# Films that contain oxygen: ionisation energy, electron affinity and minimum direct gap

For 9 films that contain oxygen I calculated the ionisation energy, electron affinity and minimum direct gap with PBEsol0, using the unnamed code, and collected the results in the table below. The crystal structures were relaxed beforehand with PBE, not with the method used for these values.

| crystal | crystal structure | film | ionisation energy (eV) | electron affinity (eV) | minimum direct gap (eV) |
|---|---|---|---|---|---|
| Sn3PbO8(010) | Cmmm | 6.9 Å | 9.21 | 6.92 | 2.38 |
| Rh2O3(0001) | R-3c | 18.7 Å | 6.26 | 3.62 | 2.65 |
| In2MoO6(001) | P4_2/mnm | 19.3 Å | 5.89 | 2.80 | 3.09 |
| Mg2ZnO3(001) | Immm | 9.1 Å | 5.73 | 2.23 | 3.51 |
| ScAl2InO6(001) | P2_1/c | 7.7 Å | 7.46 | 3.95 | 3.54 |
| Ba2ZnMoO6(110) | Fm-3m | 11.6 Å | 6.83 | 2.91 | 3.91 |
| ZrSO(100) | P4/nmm | 3.6 Å | 7.48 | 3.74 | 3.98 |
| HfTiO4(001) | P2/c | 10.2 Å | 8.29 | 3.12 | 5.17 |
| La2O3(0001) | P-3m1 | 18.6 Å | 6.89 | 0.81 | 6.23 |

- If you sort by electron affinity, Sn3PbO8(010) comes out on top with 6.92 eV and La2O3(0001) at the bottom with 0.81 eV.
- As a rough rule, crystals with a higher ionisation energy here also tend to have a larger electron affinity, though not in every case.
- Compare HfTiO4(001) with ScAl2InO6(001). Although HfTiO4(001) has the higher ionisation energy, 8.29 eV against 7.46 eV, its electron affinity of 3.12 eV is smaller than that of ScAl2InO6(001), 3.95 eV.